### Data memo: work function and mean nearest-neighbour distance of films that contain tungsten

This table collects work function and mean nearest-neighbour distance for 8 films that contain tungsten, all obtained from PBE calculations in GPAW 26.7.0.

| crystal | crystal structure | film | work function (eV) | mean nearest-neighbour distance (Å) |
|---|---|---|---|---|
| CoWP(001) | Pnma | 13.5 Å | 4.3 | 2.26 |
| TiWC(11-20) | P3m1 | 6.0 Å | 3.7 | 2.06 |
| HfWO4(101) | P4/mmm | 11.6 Å | 3.8 | 2.09 |
| W3Si5Ge(010) | Fmm2 | 20.7 Å | 4.3 | 2.58 |
| WO2(100) | rutile | 12.5 Å | 5.9 | 1.95 |
| WP2(100) | C2/m | 3.7 Å | 4.7 | 2.44 |
| TiGa6W(010) | C2/m | 3.8 Å | 4.0 | 2.59 |
| WMo3(0001) | R-3m | 5.5 Å | 4.0 | 2.54 |

The mean nearest-neighbour distance ranges from 1.95 Å for WO2(100) to 2.59 Å for TiGa6W(010). The mean nearest-neighbour distance does not follow the work function in any clear way here.